The table below lists gap between filled and empty levels and distance to the site's neighbours for 8 yttrium-doped crystals that contain oxygen, calculated with r2SCAN in VASP.

<table>
<tr><th>crystal</th><th>crystal structure</th><th>defect</th><th>gap between filled and empty levels (eV)</th><th>mean distance to neighbours (Å)</th></tr>
<tr><td>SrTiO3</td><td>cubic perovskite</td><td>Y-doped, cell of 40 atoms</td><td>0.0</td><td>2.6831</td></tr>
<tr><td>Zr3HfO8</td><td>Amm2</td><td>Y-doped, cell of 24 atoms</td><td>0.0</td><td>2.2916</td></tr>
<tr><td>HfSiO4</td><td>Cmmm</td><td>Y-doped, cell of 24 atoms</td><td>0.0</td><td>2.1849</td></tr>
<tr><td>MgZnCd2O4</td><td>Pm</td><td>Y-doped, cell of 32 atoms</td><td>0.0</td><td>2.1497</td></tr>
<tr><td>La2Ti2SiO9</td><td>C2/m</td><td>Y-doped, cell of 28 atoms</td><td>3.1</td><td>2.4231</td></tr>
<tr><td>NaScSe2O6</td><td>Pnma</td><td>Y-doped, cell of 40 atoms</td><td>4.3</td><td>2.2417</td></tr>
<tr><td>LaB3O6</td><td>C2/c</td><td>Y-doped, cell of 40 atoms</td><td>5.5</td><td>2.5417</td></tr>
<tr><td>Al2SiO5</td><td>Pnma</td><td>Y-doped, cell of 32 atoms</td><td>5.6</td><td>2.1813</td></tr>
</table>

The distance to the site's neighbours hardly separates Y-doped HfSiO4 (2.1849 Å) from Y-doped Al2SiO5 (2.1813 Å), while the gap between filled and empty levels does: 0.0 eV compared with 5.6 eV. Across these crystals, the gap between filled and empty levels does not follow the distance to the site's neighbours in any obvious way.